### Table of electron affinity, ionisation energy and band gap for films that contain aluminium

Here you find 8 films that contain aluminium with their electron affinity, ionisation energy and band gap, each calculated with PBE+D3 in CP2K. All calculations use geometries relaxed beforehand with PBEsol.

| crystal | crystal structure | film | electron affinity (eV) | ionisation energy (eV) | band gap (eV) |
|---|---|---|---|---|---|
| AlInCu2O4(11-20) | P-3m1 | 6.1 Å | 4.2 | 4.6 | 0.4 |
| Al2PN(11-20) | R3m | 5.2 Å | 4.4 | 5.2 | 0.8 |
| Al2Ga3P5(11-20) | R3m | 7.7 Å | 4.4 | 5.7 | 1.3 |
| Al2GaN3(11-20) | P3m1 | 9.4 Å | 3.4 | 5.6 | 2.3 |
| AlN(10-10) | wurtzite | 8.1 Å | 3.1 | 5.6 | 2.6 |
| Al2O3(0001) | R-3c | 4.3 Å | 2.1 | 5.6 | 3.5 |
| LiAlO2(001) | P4_12_12 | 7.8 Å | 2.6 | 6.4 | 3.8 |
| CaLiAlF6(11-20) | P312 | 5.0 Å | 2.2 | 8.4 | 6.2 |

In general, a larger band gap goes with a smaller electron affinity in this table. Al2Ga3P5(11-20) does not fit this tendency: its band gap is larger than that of AlInCu2O4(11-20) (1.3 eV against 0.4 eV), yet its electron affinity is larger, 4.4 eV against 4.2 eV.